Here we look at 17 crystals that contain ruthenium. Their formation energy and minimum optical phonon frequency, as listed below, are results of calculations with SevenNet-l3i5, performed in SevenNet. The column of mean atomic masses requires no calculation of this kind, since it is determined by the formula alone.

| crystal | mean atomic mass (u) | formation energy (eV/atom) | min. optical phonon at Γ (cm⁻¹) |
|---|---|---|---|
| CoNi4Ru3 (P2/m) | 74.6 | 0.13 | 50.33 |
| SrRu2PbO6 (Imm2) | 59.3 | -1.35 | 71.91 |
| MnRuGe (P6_3/mmc) | 76.2 | -0.18 | -69.09 |
| Sr2HfRuO6 (I4/m) | 55.1 | -2.58 | -46.05 |
| SrRuSe3 (cubic perovskite) | 85.1 | -0.46 | -126.36 |
| Al4CuRu (P2_1/m) | 45.4 | -0.33 | 74.54 |
| Ca2TiRuO6 (I4/m) | 32.5 | -2.45 | -117.73 |
| Hf2RuN3 (P-3m1) | 83.3 | -0.96 | -274.91 |
| AlRu (WC type) | 64.0 | -0.50 | 226.83 |
| FeRu2Bi (Heusler) | 116.7 | 0.34 | 74.45 |
| SrRuO3 (P6_3/mmc) | 47.3 | -1.75 | -151.56 |
| BaSrRu2O6 (I-42m) | 52.3 | -1.72 | -26.31 |
| Ba2TiRuO6 (Fm-3m) | 52.0 | -2.42 | 118.87 |
| CaRu2PbO6 (I-42m) | 54.5 | -1.33 | -133.89 |
| Al8CoCuRh2Ru4 (Cmmm) | 59.3 | -0.77 | 98.58 |
| MnRu5Sn6 (C2/m) | 106.0 | -0.13 | 41.71 |
| RuMoCN (P6_3mc) | 55.8 | 0.21 | -103.15 |

For the crystals listed, minimum optical phonon frequency and formation energy appear to be unrelated. The minimum optical phonon frequency ranges from -274.91 cm⁻¹ for Hf2RuN3 to 226.83 cm⁻¹ for AlRu. Averaged over the 3 crystals that contain aluminium, the minimum optical phonon frequency comes to 133.32 cm⁻¹, compared with -49.41 cm⁻¹ for the others. Beginners should take care when reading the phonon frequencies in this table. A negative entry does not describe an ordinary vibration but stands for an imaginary frequency, which means that the structure is not stable in the form given.